### Oxygen-doped crystals: calculated gap between filled and empty levels and maximum atomic spin moment

Calculated values of the gap between filled and empty levels and maximum atomic spin moment are reported here for 10 oxygen-doped crystals. All calculations were carried out in GPAW at the HSE06@PBE level. The structures used here had been relaxed beforehand with PBEsol.

| crystal | crystal structure | defect | gap between filled and empty levels (eV) | max. spin moment of an atom (μB) |
|---|---|---|---|---|
| LiF | wurtzite | O-doped, cell of 36 atoms | 3.76 | 0.50 |
| B3PN2 | Cm | O-doped, cell of 36 atoms | 1.34 | 0.14 |
| BN | Cmc2_1 | O-doped, +1.6% biaxial strain in the (11-20) plane, cell of 32 atoms | 1.40 | 0.17 |
| B3PC6N2 | P1 | O-doped, cell of 48 atoms | 1.22 | 0.20 |
| B3P2N | Cmc2_1 | O-doped, cell of 48 atoms | 0.87 | 0.11 |
| CsHClF | Ima2 | O-doped, cell of 32 atoms | 3.61 | 0.44 |
| NaLiAsPN4 | I-4 | O-doped, cell of 32 atoms | 1.50 | 0.21 |
| MgF2 | Pa-3 | O-doped, cell of 24 atoms | 4.32 | 0.50 |
| Si5GeN8 | I-4 | O-doped, cell of 28 atoms | 1.18 | 0.23 |
| AlTlF4 | I4/mcm | O-doped, cell of 24 atoms | 1.49 | 0.28 |

A tendency is seen for the maximum atomic spin moment to rise with the gap between filled and empty levels: a larger gap between filled and empty levels mostly goes with a larger maximum atomic spin moment. One exception is given by O-doped BN, whose gap between filled and empty levels (1.40 eV) is larger than that of O-doped Si5GeN8 (1.18 eV) while its maximum atomic spin moment (0.17 μB) is smaller than that of O-doped Si5GeN8 (0.23 μB). The mean maximum atomic spin moment is 0.43 μB for the 4 crystals that contain fluorine and 0.18 μB for all others.